**Computed values of effective electron mass and band gap for crystals of space group P2/m**

For 6 crystals of space group P2/m, the effective electron mass and band gap were calculated with LDA in FLEUR, and the results are collected in the following table. Prior to these calculations, the structures had been relaxed with rev-vdW-DF2.

| crystal | electron mass (mₑ) | band gap (eV) |
|---|---|---|
| CdPbCl4 | 0.7 | 3.1 |
| CdPbBr4 | 0.6 | 2.5 |
| SnPbCl4 | 0.5 | 2.0 |
| SnPbBr4 | 0.4 | 1.8 |
| SnPbI4 | 0.3 | 1.8 |
| HfPtS4 | 0.4 | 0.6 |

At one end of the range lies CdPbCl4, with a band gap of 3.1 eV, and at the other end lies HfPtS4, with a band gap of 0.6 eV. As a rule, though not without exceptions, the crystals with the larger band gaps are also those with the larger effective electron masses. The tendency does not hold for SnPbI4 and HfPtS4. Here SnPbI4 has the larger band gap (1.8 eV, against 0.6 eV for HfPtS4), but its effective electron mass, 0.3 mₑ, is smaller than the 0.4 mₑ found for HfPtS4. The band gaps obtained with LDA usually fall below the measured values.